The table lists effective electron mass and band gap for 13 crystals that contain titanium. All values were calculated at the LAK level with VASP. Crystal structures were relaxed with PBE before these calculations.

| crystal | structure | electron mass (mₑ) | band gap (eV) |
|---|---|---|---|
| HfTi3S8 | P-4m2 | 0.208 | 0.6 |
| TiRuO3 | R3c | 1.429 | 0.7 |
| La3Ti2N3O4 | I-4m2 | 0.545 | 1.6 |
| Ti2Ge3SnO9 | P4/mmm | 0.322 | 1.8 |
| Sr2TiPbO6 | I4/m | 0.392 | 2.1 |
| ZrTi2GeO8 | Imm2 | 1.040 | 2.1 |
| Ba3Ti2SnO9 | P4/mmm | 0.742 | 2.3 |
| TiTaAlO6 | P4_2nm | 1.519 | 2.6 |
| Ti2SnPb3O9 | Pm | 1.544 | 2.7 |
| TiGeO4 | Pnc2 | 1.472 | 3.0 |
| TiC2O6 | C222 | 2.056 | 3.1 |
| Sr2HfTiO6 | C2/m | 0.850 | 3.3 |
| TiSiO4 | C2 | 2.342 | 4.2 |

Among the crystals listed, effective electron mass is largest for TiSiO4 and smallest for HfTi3S8, with 2.342 mₑ and 0.208 mₑ respectively. Crystals with a larger effective electron mass tend to have a larger band gap. The tendency does not hold for TiTaAlO6 compared with Sr2HfTiO6. Although TiTaAlO6 has the larger effective electron mass (1.519 mₑ, against 0.850 mₑ for Sr2HfTiO6), its band gap of 2.6 eV is smaller than the 3.3 eV of Sr2HfTiO6. Some of these crystals exist only on paper. Calculations of this kind cannot show which of them can be made.